## Minimum direct gaps across crystals that contain tellurium

For 8 crystals that contain tellurium, we calculated the minimum direct gaps with optB88-vdW in VASP, and the results are gathered in the table below. We take the crystal structures as relaxed earlier with rVV10. The mean atomic mass is not a calculated result. It follows directly from the chemical formula.

```
crystal     structure  minimum direct gap (eV)  mean atomic mass (u)
WMo3Te6Se2       P3m1                      0.9                116.27
GeBi2Te4         R-3m                      0.5                143.00
GeSnTeSe          R3m                      0.5                 99.48
SiPbTeC           R3m                      0.5                 93.72
GeSnTe2        Pmn2_1                      0.4                111.63
GeBiSbTe4         R3m                      0.4                130.54
SnBiSbTe4         R3m                      0.3                137.12
GeSb2Te3Se        R3m                      0.2                111.13
```

In this table, the minimum direct gap and the mean atomic mass show no clear relation to each other. The largest minimum direct gap in the table belongs to WMo3Te6Se2 (0.9 eV). The smallest minimum direct gap belongs to GeSb2Te3Se (0.2 eV). The 3 crystals that contain antimony have a mean minimum direct gap of 0.3 eV, while the others have a mean of 0.6 eV.

These calculations are silent on whether the crystals can be made in practice. Several of them may exist only on paper.